Using SIESTA 5.4.2 at the LDA level, we computed the density and minimum direct gap of 8 crystals of space group C2/m. The table collects these results. The column with the mean atomic mass comes straight from the formula, not from the calculations.

| crystal | mean atomic mass (u) | density (g/cm³) | minimum direct gap (eV) |
|---|---|---|---|
| Sc2Si2O7 | 23.46 | 3.5 | 4.63 |
| Li2As3 | 47.73 | 3.7 | 0.48 |
| Ga2SeS | 62.62 | 4.6 | 1.04 |
| Sn2OF5 | 43.55 | 5.3 | 2.23 |
| Ga3AlN4 | 36.52 | 6.7 | 1.58 |
| AgBiO2 | 87.21 | 8.3 | 1.66 |
| Ba2TaBiO6 | 76.06 | 8.3 | 2.40 |
| W2TeS3 | 98.58 | 8.7 | 1.28 |

In most cases, the crystal with the higher mean atomic mass also has the higher density. Compare Li2As3 with Ga3AlN4. Although Li2As3 has the higher mean atomic mass of the two (47.73 u against 36.52 u), its density of 3.7 g/cm³ is lower than the 6.7 g/cm³ of Ga3AlN4. Why is Li2As3 less dense than Ga3AlN4 when its atoms are heavier? Density is the mean atomic mass divided by the volume per atom, and the volume per atom of Li2As3, 21.6 Å³, is well above the 9.0 Å³ of Ga3AlN4. That is the full explanation.